## Crystals of three elements, calculated minimum direct gaps

The minimum direct gaps of 9 crystals of three elements were calculated with r2SCAN+rVV10 in VASP and are listed below. All structures were first relaxed with r2SCAN. Mean atomic mass: taken from the formula, not from the calculations.

| crystal | mean atomic mass (u) | minimum direct gap (eV) |
|---|---|---|
| Ge2Bi2Te5 (Cm) | 133.5 | 0.442 |
| LuAgSe2 (P2_12_12_1) | 110.2 | 1.570 |
| BaAg2O2 (I4_1/amd) | 77.0 | 2.134 |
| Cs2SnCl6 (Fm-3m) | 66.4 | 3.141 |
| Al3Ga4As7 (Cm) | 63.2 | 1.558 |
| LiTaS3 (R3c) | 56.8 | 1.239 |
| Sr2PdO3 (Immm) | 54.9 | 0.880 |
| BiVO4 (I4_1/amd) | 54.0 | 2.843 |
| YSc2N3 (P-3m1) | 36.8 | 1.117 |

The minimum direct gap is largest for Cs2SnCl6 (3.141 eV) and smallest for Ge2Bi2Te5 (0.442 eV). There is no clear relation between the mean atomic mass and the minimum direct gap of these crystals. Sr2PdO3 and BiVO4 have nearly the same mean atomic mass (54.9 u and 54.0 u) but clearly different minimum direct gaps: 0.880 eV and 2.843 eV.